Calculated quantities: substitution energy and density of states near the Fermi level. Set: 10 bismuth-doped crystals. Method: r2SCAN. Program: unnamed code.

| crystal | crystal structure | defect | substitution energy (eV) | DOS within 0.4 eV of the Fermi level (states/eV per atom) |
|---|---|---|---|---|
| ZrCo2Si2 | I4/mmm | Bi-doped, cell of 25 atoms | 5.07 | 0.5 |
| HfTi4N4 | I4/m | Bi-doped, cell of 36 atoms | 8.27 | 0.5 |
| Ag4TeSe5 | I4/m | Bi-doped, cell of 30 atoms | 0.42 | 0.4 |
| IrSn2 | fluorite | Bi-doped, cell of 24 atoms | 0.64 | 0.4 |
| ZrHfTi2N4 | C2/m | Bi-doped, cell of 32 atoms | 8.40 | 0.4 |
| Ti2Si3Ge | P2 | Bi-doped, cell of 36 atoms | 1.98 | 0.3 |
| WMoSi4C6 | P3m1 | Bi-doped, cell of 48 atoms | 4.92 | 0.3 |
| TaNb5N6 | Cm | Bi-doped, cell of 36 atoms | 6.79 | 0.2 |
| SiGeSn2 | P3m1 | Bi-doped, cell of 32 atoms | 0.86 | 0.2 |
| CdSe | rock salt | Bi-doped, cell of 32 atoms | 2.60 | 0.1 |

- The highest substitution energy in the table belongs to Bi-doped ZrHfTi2N4 (8.40 eV), the lowest to Bi-doped Ag4TeSe5 (0.42 eV).
- In this set of crystals, substitution energy shows no clear dependence on density of states near the Fermi level.
- Averaged over the 3 crystals that contain nitrogen, the substitution energy is 7.82 eV. Averaged over the rest, it is 2.36 eV.